# Calculated density and formation energy of crystals that contain selenium

The table below gives the density and formation energy of 12 crystals that contain selenium, as calculated with PBE+D3(BJ) in the unnamed plane-wave code. No calculation was needed for the mean atomic mass, since it follows from the formula.

| crystal | mean atomic mass (u) | density (g/cm³) | formation energy (eV/atom) |
|---|---|---|---|
| Bi3SbTe3Se3 (Cm) | 136.8 | 7.471 | −0.278 |
| TaW2SnSe3S5 (P3m1) | 88.7 | 7.446 | −0.634 |
| Ti3W2MoSe12 (P-62m) | 86.4 | 7.036 | −0.785 |
| FeSe2 (CdI2 type) | 71.3 | 6.655 | −0.272 |
| Hf4TeSeS6 (Pm) | 92.7 | 6.548 | −1.524 |
| Sb2TeSeS (R3m) | 96.4 | 5.933 | −0.207 |
| Ti4Te3Se5 (Pm) | 80.8 | 5.811 | −0.832 |
| VCoSe2S2 (P-6m2) | 55.3 | 5.298 | −0.489 |
| ZrSnSeS3 (P3m1) | 64.2 | 4.722 | −0.808 |
| CdSe5 (Pmn2_1) | 84.5 | 4.395 | 0.061 |
| Ti2VSe2S4 (P3m1) | 48.1 | 4.371 | −1.163 |
| Al2TeSe (R3m) | 65.1 | 3.951 | −0.441 |

The density ranges from 3.951 g/cm³ for Al2TeSe to 7.471 g/cm³ for Bi3SbTe3Se3. A tendency can be seen for the density to be higher where the mean atomic mass is higher. Against this tendency, Sb2TeSeS has a higher mean atomic mass than Ti3W2MoSe12 (96.4 u against 86.4 u) and still a lower density (5.933 g/cm³ against 7.036 g/cm³). That Sb2TeSeS is less dense than Ti3W2MoSe12, despite its heavier atoms, follows from the room they take up: 27.0 Å³ per atom, compared with 20.4 Å³. Density equals mean atomic mass divided by volume per atom, and the difference in volume is the larger effect here. It should be kept in mind that these calculations do not establish whether every crystal listed can be made. Some are known only on paper.